The table lists elastic constant C11 and formation energy for 8 crystals of space group P3m1, calculated with PET-MAD-S 1.6+D3(BJ) in UPET.

```
crystal	C11 (GPa)	formation energy (eV/atom)
ZrSeS	127.6	-1.734
Ga3InS4	107.9	-0.800
ZnSiN2	344.1	-0.732
Ga3InSe4	89.9	-0.666
GaIn7TeSe7	68.0	-0.626
ZnPbSe2	55.2	-0.584
GaInTeSe	71.1	-0.546
Ga3InTe4	69.5	-0.432
```

A higher formation energy tends to go with a lower elastic constant C11, with some exceptions. The trend does not hold for GaInTeSe and GaIn7TeSe7. GaInTeSe has the higher formation energy, -0.546 eV/atom against -0.626 eV/atom, but its elastic constant C11 is higher, 71.1 GPa against 68.0 GPa. ZnSiN2 has the highest elastic constant C11 (344.1 GPa), ZnPbSe2 the lowest elastic constant C11 (55.2 GPa).